**Crystals of space group Cm that contain selenium: band gap, effective electron mass and effective hole mass**

For 8 crystals of space group Cm that contain selenium, the table gives the band gap, effective electron mass and effective hole mass that CP2K yields at the PBEsol level. We take the crystal structures as relaxed with r2SCAN and do not relax them again. The formula alone fixes the mean atomic mass, so the calculations do not affect it.

| crystal | band gap (eV) | electron mass (mₑ) | hole mass (mₑ) | mean atomic mass (u) |
|---|---|---|---|---|
| CdCu2SiSeS3 | 0.737 | 0.14 | 0.4 | 55.3 |
| MgCd6Te6Se | 0.622 | 0.06 | 0.2 | 110.2 |
| Zn4TeSe2S | 0.694 | 0.10 | 0.2 | 72.4 |
| Cd3HgPb2Te4Se2 | 0.733 | 0.22 | 0.5 | 135.0 |
| ZnCd6Te6Se | 0.474 | 0.05 | 0.1 | 113.2 |
| CdHg3Pb2Te4Se2 | 0.475 | 0.18 | 0.5 | 149.7 |
| Hg2PbTe2Se | 0.347 | 0.13 | 0.5 | 157.1 |
| CdHgPbTe2Se | 0.531 | 0.20 | 0.6 | 142.4 |

Where the effective electron mass is larger, the effective hole mass is usually larger too. One exception involves CdCu2SiSeS3 and Hg2PbTe2Se. The effective electron mass of CdCu2SiSeS3 is larger (0.14 mₑ against 0.13 mₑ), but its effective hole mass is smaller (0.4 mₑ against 0.5 mₑ). The 4 crystals that contain lead have a mean effective electron mass of 0.18 mₑ, the others one of 0.09 mₑ. Of all entries, Cd3HgPb2Te4Se2 has the largest effective electron mass, at 0.22 mₑ, and ZnCd6Te6Se has the smallest, at 0.05 mₑ.